A table of lattice parameter c and mean nearest-neighbour distance for crystals of the WC type

For 9 crystals of the WC type, the lattice parameter c and mean nearest-neighbour distance were calculated with OFR2 using VASP 6.6.1, and the results are given below.

```
crystal  c (Å)  mean nearest-neighbour distance (Å)
PtRu     4.372                               2.7008
IrRu     4.309                               2.6649
YTe      4.006                               3.0844
HfTe     3.833                               2.8746
TiTe     3.621                               2.7740
InN      2.917                               2.3638
TaC      2.867                               2.2667
NbC      2.865                               2.2681
TiN      2.701                               2.1427
```

The largest lattice parameter c belongs to PtRu, at 4.372 Å, while TiN has the smallest, at 2.701 Å. As a tendency, the mean nearest-neighbour distance increases with the lattice parameter c, so crystals with a larger lattice parameter c mostly show a larger mean nearest-neighbour distance. PtRu and YTe break the pattern. The lattice parameter c is 4.372 Å for PtRu and 4.006 Å for YTe, yet the mean nearest-neighbour distance of PtRu, 2.7008 Å, is smaller than the 3.0844 Å of YTe.